# Young's modulus, elastic constant C33 and elastic constant C44 across crystals that contain strontium

These are calculated values, not measured ones: Young's modulus, elastic constant C33 and elastic constant C44 for 6 crystals that contain strontium, computed with optB88-vdW using SIESTA.

| crystal | Young's modulus (GPa) | C33 (GPa) | C44 (GPa) |
|---|---|---|---|
| SrPbF4 (R-3m) | 68 | 116 | 24.9 |
| BaSrF4 (R-3m) | 80 | 117 | 32.0 |
| Sr2NF (R-3m) | 100 | 93 | 35.6 |
| K2SrSb2O7 (I4/mmm) | 129 | 142 | 31.5 |
| SrZnO2 (P4/mmm) | 146 | 164 | 39.4 |
| SrCuO2 (P4/mmm) | 170 | 169 | 53.9 |

There is a tendency for the Young's modulus to be higher where the elastic constant C33 is higher. Compare SrPbF4 with Sr2NF: at 116 GPa against 93 GPa, the elastic constant C33 of SrPbF4 is higher, while its Young's modulus of 68 GPa is lower than the 100 GPa of Sr2NF.

The mean Young's modulus is 148 GPa among the 3 crystals that contain oxygen and 83 GPa among the others. SrCuO2 has the highest Young's modulus in the table at 170 GPa, and SrPbF4 the lowest Young's modulus at 68 GPa.